## Distance to the site's neighbours and change in volume per atom of point defects in crystals that contain potassium

Below are 10 point defects in crystals that contain potassium with their distance to the site's neighbours and change in volume per atom. All values were calculated with MACE-MPA-0+D3(BJ) using MACE.

| crystal | crystal structure | defect | mean distance to neighbours (Å) | change in volume (%) |
|---|---|---|---|---|
| KNaGeF6 | F-43m | 4.17% O | 1.8040 | 1.0 |
| KYS2 | R-3m | 7.14% As | 2.8358 | 1.2 |
| KMgF3 | cubic perovskite | 25% Cu | 2.0316 | 1.1 |
| K2ZrO3 | Pnma | Ca-doped, cell of 24 atoms | 2.5247 | 2.5 |
| KBiF6 | P4_2/mcm | Sb-doped, cell of 32 atoms | 1.9230 | −1.0 |
| KLiTe | P4/nmm | As-doped, −1% biaxial strain in the (001) plane, cell of 24 atoms | 2.6638 | −1.4 |
| KB3H3 | Fm-3m | Sr-doped, cell of 56 atoms | 3.0094 | −1.7 |
| KNbCl6 | P2_1 | Zr-doped, cell of 32 atoms | 2.4770 | 1.7 |
| KNa4Cl5 | R-3m | Li-doped, cell of 30 atoms | 2.6798 | −1.8 |
| KYI2F2 | R3m | Te-doped, cell of 24 atoms | 3.2225 | 2.6 |

- In this table the change in volume per atom and the distance to the site's neighbours show no clear relation.
- Averaged over the 4 crystals that contain fluorine, the distance to the site's neighbours is 2.2453 Å. The remaining crystals average 2.6984 Å.
- Of all the entries, Te-doped KYI2F2 has the largest distance to the site's neighbours, at 3.2225 Å. The smallest distance to the site's neighbours, 1.8040 Å, is found for KNaGeF6 with 4.17% O.